Let us work through a set of 8 crystals of two elements. Their volume per atom and density were calculated with GPAW at the OLYP+D3(BJ) level and are listed below. The mean atomic mass needs no calculation of the electronic structure. The formula is enough to give it.

| crystal | structure | mean atomic mass (u) | volume per atom (Å³) | density (g/cm³) |
|---|---|---|---|---|
| MgB2 | P6/mmm | 15.31 | 8.71 | 2.9 |
| SiC | P6_3mc | 20.05 | 9.78 | 3.4 |
| TiO2 | P4_2/mnm | 26.62 | 10.19 | 4.3 |
| CuO | P4/nmm | 39.77 | 10.66 | 6.2 |
| SnS2 | CdI2 type | 60.94 | 20.36 | 5.0 |
| GaAs | wurtzite | 72.32 | 21.88 | 5.5 |
| InAs | wurtzite | 94.87 | 27.03 | 5.8 |
| CdSe | wurtzite | 95.69 | 27.11 | 5.9 |

Reading down the density column, CuO has the highest value at 6.2 g/cm³, and MgB2 has the lowest at 2.9 g/cm³. As a rule, density and volume per atom move together in this table. A higher density tends to come with a larger volume per atom, though not in every case. An exception appears with CuO and GaAs. Although CuO has the higher density (6.2 g/cm³ against 5.5 g/cm³), its volume per atom of 10.66 Å³ is smaller than the 21.88 Å³ of GaAs. To get the density, divide the mean atomic mass (in u) by the volume per atom (in Å³) and multiply by 1.6605. The result is in g/cm³.